Values of density of states near the Fermi level and mean nearest-neighbour distance for crystals of space group P-3m1

For 13 crystals of space group P-3m1, the table gives the density of states near the Fermi level and mean nearest-neighbour distance as calculated with PBE in GPAW 26.7.0.

```
crystal	DOS within 0.2 eV of the Fermi level (states/eV per atom)	mean nearest-neighbour distance (Å)
TiMoN2	0.297	2.147
Cu2Pt	0.375	2.592
Nb2C	0.459	2.194
Ag2Bi3	0.442	3.037
NbMnP2	0.578	2.399
FeMoP2	0.657	2.320
LiGa2AgSi2	0.228	2.595
SrAl2Si2	0.130	2.667
CoPt2Si6	0.186	2.387
NiPt2Si6	0.308	2.423
ZrNb2N3	0.423	2.218
LuNbTe2	0.452	2.888
ZrW2C3	0.460	2.209
```

In the table, the highest density of states near the Fermi level belongs to FeMoP2 (0.657 states/eV per atom) and the lowest density of states near the Fermi level to SrAl2Si2 (0.130 states/eV per atom). The density of states near the Fermi level does not follow the mean nearest-neighbour distance in any clear way here. A mean density of states near the Fermi level of 0.213 states/eV per atom holds for the 4 crystals that contain silicon, and one of 0.460 states/eV per atom for the others. Nearly equal in mean nearest-neighbour distance (2.399 Å and 2.387 Å), NbMnP2 and CoPt2Si6 differ clearly in density of states near the Fermi level (0.578 states/eV per atom and 0.186 states/eV per atom).